## Maximum gap near the Fermi level and substitution energy of magnesium-doped crystals that contain oxygen

Using PBEsol in VASP, we calculated the maximum gap near the Fermi level and substitution energy of 18 magnesium-doped crystals that contain oxygen, and the results are listed below.

| crystal | crystal structure | defect | max. gap near the Fermi level (eV) | substitution energy (eV) |
|---|---|---|---|---|
| Al2SiO5 | P-1 | Mg-doped, cell of 32 atoms | 5.47 | 3.386 |
| ScAlO3 | R3c | Mg-doped, cell of 40 atoms | 4.67 | 3.480 |
| LiAlO2 | P4_12_12 | Mg-doped, cell of 32 atoms | 4.19 | 1.822 |
| Al4GeO8 | C2/m | Mg-doped, cell of 26 atoms | 3.76 | 3.250 |
| NaScO2 | I4_1/amd | Mg-doped, cell of 32 atoms | 3.60 | 4.699 |
| CaH2CClO3 | C2/m | Mg-doped, cell of 32 atoms | 3.34 | 2.014 |
| TiZnO3 | C2/m | Mg-doped, cell of 30 atoms | 3.12 | -3.030 |
| LaAl2BiO6 | R32 | Mg-doped, cell of 40 atoms | 3.10 | -0.859 |
| Ga2O3 | R-3c | Mg-doped, cell of 40 atoms | 2.83 | 0.385 |
| NaLiNb2O6 | R3 | Mg-doped, cell of 40 atoms | 2.76 | -0.275 |
| Ga3InO6 | R3 | Mg-doped, cell of 40 atoms | 2.27 | 0.196 |
| AlCuO2 | R-3m | Mg-doped, +0.8% biaxial strain in the (0001) plane, cell of 28 atoms | 2.09 | 1.752 |
| BiVO4 | I4_1/a | Mg-doped, cell of 24 atoms | 1.95 | -0.766 |
| NaHO | P2_1/m | Mg-doped, cell of 24 atoms | 1.87 | -0.550 |
| KNbO3 | R3m | Mg-doped, cell of 35 atoms | 1.79 | 0.515 |
| Cu2O | Pn-3m | Mg-doped, cell of 24 atoms | 0.53 | -1.509 |
| La2AlFeO6 | R-3 | Mg-doped, cell of 40 atoms | 0.33 | -3.580 |
| Ag2O | P4_2/nnm | Mg-doped, −0.8% biaxial strain in the (001) plane, cell of 24 atoms | 0.22 | -2.904 |

Of all entries, Mg-doped NaScO2 has the highest substitution energy at 4.699 eV, and Mg-doped La2AlFeO6 has the lowest substitution energy at -3.580 eV. Crystals with a larger maximum gap near the Fermi level tend to have a higher substitution energy as well, though there are exceptions. Exceptions exist. For Mg-doped TiZnO3, the maximum gap near the Fermi level is 3.12 eV and the substitution energy -3.030 eV, for Mg-doped KNbO3 they are 1.79 eV and 0.515 eV, so the maximum gap near the Fermi level of Mg-doped TiZnO3 is larger while its substitution energy is lower.